This table covers 8 films that contain aluminium. For each it gives band gap, surface energy, density of states near the Fermi level and mean nearest-neighbour distance, as calculated with PBE using VASP.

```
crystal         crystal structure    film  band gap (eV)  surface energy (J/m²)  DOS within 0.2 eV of the Fermi level (states/eV per atom)  mean nearest-neighbour distance (Å)
AlNi(001)                    Pmmn  10.2 Å            0.0                    1.2                                                        0.6                                 2.44
Al2NiRu(110)               P4/mmm   6.4 Å            0.0                    1.9                                                        0.5                                 2.52
Al5Co2Rh3(100)               C2/m  12.0 Å            0.0                    2.2                                                        0.5                                 2.48
NbAlRu2(110)               P4/mmm   4.4 Å            0.0                    2.2                                                        1.0                                 2.58
LiAl3(100)                 I4/mmm  12.1 Å            0.0                    0.9                                                        0.4                                 2.80
BeAl2Ni3(010)                Cmmm   6.0 Å            0.0                    1.4                                                        0.5                                 2.34
Al2NiPt(100)               Pmn2_1   8.3 Å            0.0                    1.6                                                        0.4                                 2.49
Al3CoNi2(010)                Cmmm  12.3 Å            0.0                    1.6                                                        0.6                                 2.46
```

Knowing the mean nearest-neighbour distance of a crystal here says little about its density of states near the Fermi level. The mean nearest-neighbour distance ranges from 2.34 Å for BeAl2Ni3(010) to 2.80 Å for LiAl3(100).